## Elastic constant C33, mean nearest-neighbour distance, elastic constant C11 and Debye temperature across crystals that contain gallium

Here we have 11 crystals that contain gallium. For each one, the elastic constant C33, mean nearest-neighbour distance, elastic constant C11 and Debye temperature were calculated with PET-OMat-S in UPET 0.3.1.

| crystal | structure | C33 (GPa) | mean nearest-neighbour distance (Å) | C11 (GPa) | elastic Debye temperature (K) |
|---|---|---|---|---|---|
| Mn4Ga5Ni | P4/mmm | 148 | 2.605 | 201 | 389.41 |
| Sr4AlGa3Si4H4 | P3m1 | 64 | 2.122 | 138 | 408.70 |
| Sc2Ga3InN6 | R3 | 245 | 2.010 | 231 | 488.80 |
| AlGaS3 | R3c | 154 | 2.404 | 154 | 414.41 |
| Ga3BSbP3 | P3m1 | 175 | 2.316 | 112 | 343.16 |
| Al2Ga3BN6 | P3m1 | 428 | 1.796 | 397 | 781.49 |
| TiGa2Ag | P4/mmm | 169 | 2.822 | 155 | 335.12 |
| GaMo2C | R3m | 305 | 2.280 | 279 | 461.95 |
| HfZnGa | P-62m | 141 | 2.674 | 172 | 292.96 |
| AlGa4Sb3P2 | R3m | 114 | 2.507 | 98 | 289.72 |
| Ga3InSb2As2 | P3m1 | 106 | 2.600 | 87 | 250.92 |

- TiGa2Ag has the largest mean nearest-neighbour distance here, 2.822 Å. Al2Ga3BN6 has the smallest, 1.796 Å.
- Put the Debye temperature next to the mean nearest-neighbour distance. Where the Debye temperature is higher, the mean nearest-neighbour distance is mostly smaller.
- Compare TiGa2Ag with Ga3InSb2As2. The Debye temperature is 335.12 K for TiGa2Ag and 250.92 K for Ga3InSb2As2. The mean nearest-neighbour distance is 2.822 Å for TiGa2Ag and 2.600 Å for Ga3InSb2As2. So here the trend breaks, since the mean nearest-neighbour distance of TiGa2Ag is larger.
- Here is another exception. Mn4Ga5Ni has the higher Debye temperature, 389.41 K against 289.72 K for AlGa4Sb3P2. Still, its mean nearest-neighbour distance is larger: 2.605 Å against 2.507 Å.

We should keep in mind that not all of these crystals may be makeable. Calculations of this kind cannot show that. Some exist only on paper.